## Table of effective hole mass, mean nearest-neighbour distance and band gap for crystals of two elements

The effective hole mass, mean nearest-neighbour distance and band gap of 8 crystals of two elements follow. They were calculated with Quantum ESPRESSO, using PBE+D3(BJ).

```
crystal           hole mass (mₑ)  mean nearest-neighbour distance (Å)  band gap (eV)
CsF (rock salt)            2.046                                3.022          5.427
NaH (rock salt)            1.477                                2.362          3.876
BiBr3 (P-31m)              1.260                                2.889          2.590
BaSe (rock salt)           0.464                                3.296          1.919
GeC (P6_3/mmc)             0.541                                1.862          0.982
Li2P3 (C2/m)               0.749                                2.263          0.826
Na3Sb (Fm-3m)              0.180                                3.191          0.624
Li2As3 (C2/m)              0.541                                2.442          0.502
```

The band gap and the effective hole mass tend to rise together. A larger band gap usually comes with a larger effective hole mass. Not every pair fits. For BaSe the band gap is 1.919 eV and the effective hole mass is 0.464 mₑ. For Li2P3 they are 0.826 eV and 0.749 mₑ. The effective hole mass of BaSe is smaller, although its band gap is larger. The band gap is largest for CsF, 5.427 eV, and smallest for Li2As3, 0.502 eV.